## Crystals that contain lithium: calculated densities of states near the Fermi level

Here we compare 15 crystals that contain lithium in terms of their densities of states near the Fermi level. The values were computed with LDA (VWN), using FLEUR MaX-R8.1. Before these calculations, all structures were relaxed with r2SCAN. The mean atomic mass is included for reference. It comes from the formula, not from the calculations.

| crystal | structure | DOS within 0.2 eV of the Fermi level (states/eV per atom) | mean atomic mass (u) |
|---|---|---|---|
| LiO | rock salt | 1.21 | 11.5 |
| LiO | P6_3/mmc | 1.16 | 11.5 |
| LiHf5 | P-62m | 1.15 | 149.9 |
| LiCoAs | P4/nmm | 0.79 | 46.9 |
| Ba3LiN | P6_3/mmc | 0.78 | 86.6 |
| Li2Sn | antifluorite | 0.67 | 44.2 |
| LiNi2Si | Heusler | 0.57 | 38.1 |
| LiFeP | P4/nmm | 0.51 | 31.3 |
| Li6MgZn | P4/mmm | 0.44 | 16.4 |
| LiIn3 | Cu3Au type | 0.44 | 87.8 |
| LiTiO2 | R3m | 0.39 | 21.7 |
| LiGa3 | Cu3Au type | 0.35 | 54.0 |
| LiHg3 | P6_3/mmc | 0.29 | 152.2 |
| Li2AgP | P6_3/mmc | 0.07 | 38.2 |
| Li2NbBiO6 | P4/m | 0.03 | 41.2 |

Of the crystals in the table, LiO (rock salt) has the highest density of states near the Fermi level, at 1.21 states/eV per atom, and Li2NbBiO6 the lowest, at 0.03 states/eV per atom. No clear connection between the density of states near the Fermi level and the mean atomic mass emerges from these data. Compare LiO (P6_3/mmc) and LiHf5: the density of states near the Fermi level is 1.16 states/eV per atom and 1.15 states/eV per atom, nearly identical, whereas the mean atomic mass is 11.5 u and 149.9 u.